The table lists the longitudinal speed of sound, formation energy and elastic constant C13 of 9 crystals of space group P-4m2, calculated with PBEsol in VASP.

```json
[
  {"crystal": "ZrTiCo2As2", "longitudinal speed of sound (km/s)": 6.312, "formation energy (eV/atom)": -0.906, "C13 (GPa)": 108.5},
  {"crystal": "LiInSe2", "longitudinal speed of sound (km/s)": 3.451, "formation energy (eV/atom)": -0.834, "C13 (GPa)": 27.7},
  {"crystal": "CdCoO2", "longitudinal speed of sound (km/s)": 4.844, "formation energy (eV/atom)": -0.780, "C13 (GPa)": 117.5},
  {"crystal": "Al3CuAs2S2", "longitudinal speed of sound (km/s)": 5.928, "formation energy (eV/atom)": -0.600, "C13 (GPa)": 62.8},
  {"crystal": "Al2CS", "longitudinal speed of sound (km/s)": 8.778, "formation energy (eV/atom)": -0.531, "C13 (GPa)": 82.5},
  {"crystal": "AlInP2", "longitudinal speed of sound (km/s)": 5.853, "formation energy (eV/atom)": -0.374, "C13 (GPa)": 59.5},
  {"crystal": "AlAgTe2", "longitudinal speed of sound (km/s)": 3.650, "formation energy (eV/atom)": -0.269, "C13 (GPa)": 43.1},
  {"crystal": "In2SbP", "longitudinal speed of sound (km/s)": 3.980, "formation energy (eV/atom)": -0.087, "C13 (GPa)": 41.0},
  {"crystal": "Ge2SnPb", "longitudinal speed of sound (km/s)": 3.448, "formation energy (eV/atom)": 0.163, "C13 (GPa)": 35.6}
]
```

Longitudinal speed of sound and elastic constant C13 are positively correlated in this set: crystals whose longitudinal speed of sound is higher mostly have a higher elastic constant C13. The trend does not hold for Al3CuAs2S2 and CdCoO2. Although the longitudinal speed of sound of Al3CuAs2S2, 5.928 km/s, is higher than that of CdCoO2, 4.844 km/s, the elastic constant C13 of Al3CuAs2S2 (62.8 GPa) is lower than that of CdCoO2 (117.5 GPa).